# Results for crystals of two elements: density and volume per atom

The table below lists the density and volume per atom of 19 crystals of two elements, calculated with PET-MAD-S 1.6 in UPET.

```
crystal   structure  density (g/cm³)  volume per atom (Å³)
TaW7           P2/m           18.851                  16.2
PtRh3        I4/mmm           14.784                  14.1
ScTa5         P-62m           13.788                  19.1
Pd2Pb      P6_3/mmc           12.249                  19.0
CdAg           R-3m            9.747                  18.8
Ni3Si    Cu3Au type            8.146                  10.4
Ga2Ag        I4/mmm            7.923                  17.3
LuB4         P4/mbm            7.436                   9.7
SrTl      CsCl type            7.265                  33.4
AlIn6          C2/m            6.854                  24.8
CdAs       wurtzite            5.768                  27.0
TiO       NiAs type            5.559                   9.5
ZrTi5         P-6m2            4.947                  18.5
Ba2Ge          Pnma            4.947                  38.9
LiGa2      fluorite            4.802                  16.9
SrSe      rock salt            4.489                  30.8
TiS         WC type            4.456                  14.9
CaF2       P6_3/mmc            3.599                  12.0
MgAl2         P-3m1            2.418                  17.9
```

No clear trend linked the density to the volume per atom in this set of crystals. Density follows from two numbers: the mean atomic mass in u and the volume per atom in Å³. Their quotient times 1.6605 is the density in g/cm³.